We calculated the mean nearest-neighbour distance and formation energy of 15 crystals of space group R3m with PBE, running the calculations in the unnamed code. The table gathers the results. The mean atomic mass is listed for convenience. It is taken from the formula, not from the calculations.

\begin{tabular}{lrrr}
\hline
crystal & mean atomic mass (u) & mean nearest-neighbour distance (Å) & formation energy (eV/atom) \\
\hline
Si2Ge5C3 & 45.54 & 2.0683 & 0.490 \\
Si2GeC & 35.20 & 2.0431 & 0.355 \\
VCrCd2Pt2 & 119.65 & 2.6671 & 0.148 \\
NiCu3Ag2Sn2 & 87.81 & 2.6527 & 0.091 \\
Si9Sn & 37.15 & 2.3845 & 0.073 \\
GaIn4As5 & 90.36 & 2.6191 & -0.245 \\
Tl3AsS3 & 112.03 & 2.6156 & -0.320 \\
TiCoPt3Si10 & 64.86 & 2.4256 & -0.375 \\
Cd3Hg2SeS4 & 94.56 & 2.5832 & -0.449 \\
Ti4CrFe2Pt & 68.78 & 2.5255 & -0.452 \\
TaNb2VC3 & 64.82 & 2.1574 & -0.592 \\
MgZnTe2 & 86.22 & 2.7137 & -0.655 \\
Mg2Zn2Te3Se & 80.14 & 2.6545 & -0.750 \\
ZrTa2Nb2N5 & 70.90 & 2.2067 & -1.069 \\
Mg5Te2S3 & 47.29 & 2.5327 & -1.149 \\
\hline
\end{tabular}

Of all the crystals listed, MgZnTe2 has the largest mean nearest-neighbour distance and Si2GeC the smallest mean nearest-neighbour distance, with 2.7137 Å and 2.0431 Å. As a rough rule, crystals with a larger mean nearest-neighbour distance also tend to have a higher mean atomic mass. The trend breaks for MgZnTe2 and Tl3AsS3: MgZnTe2 has a larger mean nearest-neighbour distance (2.7137 Å, against 2.6156 Å for Tl3AsS3), but the mean atomic mass of MgZnTe2 is lower, at 86.22 u against 112.03 u. For VCrCd2Pt2, the mean nearest-neighbour distance is 2.6671 Å and the mean atomic mass is 119.65 u. For Mg2Zn2Te3Se, the mean nearest-neighbour distance is 2.6545 Å, close to that of VCrCd2Pt2, but the mean atomic mass is 80.14 u.